# Volume per atom and formation energy of crystals of space group Cmmm that contain aluminium

I used MACE 0.3.16 with MACE-MPA-0 to calculate the volume per atom and formation energy of 8 crystals of space group Cmmm that contain aluminium, and the table lists the results. The column of mean atomic masses is derived from the formulas alone.

```
crystal     volume per atom (Å³)  formation energy (eV/atom)  mean atomic mass (u)
LaAl2                       23.5                      −0.333                  64.3
YSc2Al3O9                    9.9                      −3.121                  26.9
Al4CoPtIr2                  13.4                      −0.847                  93.3
TaAlO4                      10.6                      −3.056                  45.3
CaMgAl8Co2                  17.9                      −0.304                  33.2
TiAl2                       15.8                      −0.430                  33.9
CeAlNi4                     14.3                      −0.496                  67.0
Al3Ni2Cu                    12.3                      −0.509                  43.6
```

As a tendency, the formation energy and the volume per atom rise together: the crystals whose formation energy is higher are mostly those whose volume per atom is larger. Compared with LaAl2, CaMgAl8Co2 has a higher formation energy, −0.304 eV/atom against −0.333 eV/atom. Its volume per atom, however, is smaller: 17.9 Å³ for CaMgAl8Co2 and 23.5 Å³ for LaAl2. Among these crystals, the volume per atom reaches its maximum of 23.5 Å³ for LaAl2 and its minimum of 9.9 Å³ for YSc2Al3O9.